Maximum gap near the Fermi level and substitution energy of indium-doped crystals

The table lists the maximum gap near the Fermi level and substitution energy of 8 indium-doped crystals, calculated with PBEsol in GPAW.

```
crystal   crystal structure                             defect  max. gap near the Fermi level (eV)  substitution energy (eV)
MgTiO3                  R3c         In-doped, cell of 40 atoms                                3.28                      6.90
ZnN2O6                 Pa-3         In-doped, cell of 36 atoms                                3.23                      1.56
Mg3B2O6                Pnnm         In-doped, cell of 44 atoms                                3.17                      5.18
Mg5ZnO6                C2/m         In-doped, cell of 24 atoms                                2.64                      5.05
ZnSnO3                 C2/m         In-doped, cell of 30 atoms                                1.64                      2.43
Si4SnC5                P3m1         In-doped, cell of 40 atoms                                0.75                      0.71
Sn4TeS7                 R3m         In-doped, cell of 24 atoms                                0.34                      0.42
PbSb2Te4                  –  In-doped, sheet, cell of 28 atoms                                0.29                      0.44
```

- The highest substitution energy belongs to In-doped MgTiO3 with 6.90 eV, the lowest substitution energy to In-doped Sn4TeS7 with 0.42 eV.
- For most crystals, the larger the maximum gap near the Fermi level, the higher the substitution energy.
- The trend does not always hold. In-doped ZnN2O6 has a larger maximum gap near the Fermi level than In-doped Mg5ZnO6 (3.23 eV against 2.64 eV), yet its substitution energy is lower: 1.56 eV compared with 5.05 eV.